The work function, maximum atomic spin moment and density of states near the Fermi level given here for 8 films with (010) faces are calculated values (PBE, GPAW 26.7.0).

```
crystal,crystal structure,film,work function (eV),max. spin moment of an atom (μB),DOS within 0.2 eV of the Fermi level (states/eV per atom)
FeCo(010),Cmme,4.0 Å,3.6,2.7,0.923
FeCoB(010),Ima2,7.6 Å,3.8,2.6,0.863
MnCoP(010),Pnma,3.4 Å,4.5,3.1,0.908
FeNiB2(010),Amm2,4.4 Å,4.7,2.1,0.758
VFeB2(010),Amm2,6.0 Å,4.4,2.0,0.735
MoGeO4(010),Cmmm,6.7 Å,5.3,1.3,0.377
VGeO4(010),Cmmm,9.7 Å,5.4,1.2,0.315
CoCuAg(010),P2_1/m,5.4 Å,4.2,1.8,0.869
```

The largest work function in the table is found for VGeO4(010), with 5.4 eV. The smallest work function is that of FeCo(010), with 3.6 eV. The density of states near the Fermi level tends to decrease as the work function increases: crystals whose work function is larger mostly have a lower density of states near the Fermi level. MnCoP(010) and FeCoB(010) do not follow this trend. MnCoP(010) has the larger work function (4.5 eV against 3.8 eV), but its density of states near the Fermi level is higher (0.908 states/eV per atom against 0.863 states/eV per atom). The mean work function is 4.0 eV over the 4 entries that contain cobalt and 5.0 eV over all other entries.